### Crystals that contain gallium and their calculated effective electron mass, band gap and density

We calculated the effective electron mass, band gap and density of 11 crystals that contain gallium with PBE as implemented in VASP 6.6.1, and the table that follows reports the values obtained.

<table>
<tr><th>crystal</th><th>electron mass (mₑ)</th><th>band gap (eV)</th><th>density (g/cm³)</th></tr>
<tr><td>LaGaO3 (Pnma)</td><td>0.500</td><td>3.30</td><td>6.95</td></tr>
<tr><td>TaGaO4 (Pmc2_1)</td><td>0.778</td><td>2.94</td><td>6.86</td></tr>
<tr><td>Zn3Al2GaIn3O12 (Cm)</td><td>0.226</td><td>1.52</td><td>5.74</td></tr>
<tr><td>ScGaIn2N4 (P3m1)</td><td>0.141</td><td>0.82</td><td>5.67</td></tr>
<tr><td>Ga2CdTe4 (I-4)</td><td>0.111</td><td>1.03</td><td>5.37</td></tr>
<tr><td>AlGaBSb3 (C222_1)</td><td>0.064</td><td>0.48</td><td>5.10</td></tr>
<tr><td>GaAgSeS (C2)</td><td>0.088</td><td>0.54</td><td>5.02</td></tr>
<tr><td>AlGa4As5 (R3m)</td><td>0.024</td><td>0.36</td><td>4.76</td></tr>
<tr><td>Ga6SbAs2P3 (C2)</td><td>0.043</td><td>0.49</td><td>4.68</td></tr>
<tr><td>AlGa7As5P3 (Cm)</td><td>0.054</td><td>0.74</td><td>4.51</td></tr>
<tr><td>Al2GaAsN2 (P2_1)</td><td>0.181</td><td>1.98</td><td>4.43</td></tr>
</table>

Crystals with a larger effective electron mass tend to have a higher density as well, although the trend is not strict. One pair that departs from this trend is Al2GaAsN2 and AlGaBSb3. Although the effective electron mass of Al2GaAsN2 is larger (0.181 mₑ compared with 0.064 mₑ), its density of 4.43 g/cm³ is lower than the 5.10 g/cm³ found for AlGaBSb3. The density of LaGaO3, 6.95 g/cm³, is the highest in the set, whereas that of Al2GaAsN2, 4.43 g/cm³, is the lowest.

Measured band gaps are usually larger than those calculated with PBE.